# Results for crystals of space group Cm that contain phosphorus: minimum direct gaps

For 11 crystals of space group Cm that contain phosphorus, the table gives the minimum direct gaps as we calculate them with PBEsol+D3(BJ), using GPAW. The crystal structures come from an earlier relaxation with PBEsol. Unlike the other columns, the mean atomic mass follows directly from the formula.

| crystal | mean atomic mass (u) | minimum direct gap (eV) |
|---|---|---|
| Al3GaAsP3 | 40 | 1.61 |
| Al6SbAsP4 | 40 | 1.04 |
| Al3Ga2InP6 | 43 | 1.60 |
| AlGa5P4N2 | 44 | 0.31 |
| Al2Ga2As3P | 56 | 1.04 |
| Al3InAs3P | 56 | 1.42 |
| Ga6SbAsP4 | 62 | 0.80 |
| Ga5InAs3P3 | 65 | 0.69 |
| Ga5SbAs2P2 | 68 | 0.55 |
| AlIn3As2P2 | 73 | 0.55 |
| Ga2In4As3P3 | 76 | 0.17 |

- In most cases, a higher mean atomic mass goes with a smaller minimum direct gap.
- Ga6SbAsP4 and AlGa5P4N2 go against this tendency: Ga6SbAsP4 has the higher mean atomic mass (62 u against 44 u), yet its minimum direct gap is larger, 0.80 eV against 0.31 eV.
- The 7 crystals that contain aluminium have a mean minimum direct gap of 1.08 eV, the others one of 0.55 eV.
- The minimum direct gap ranges from 0.17 eV for Ga2In4As3P3 to 1.61 eV for Al3GaAsP3.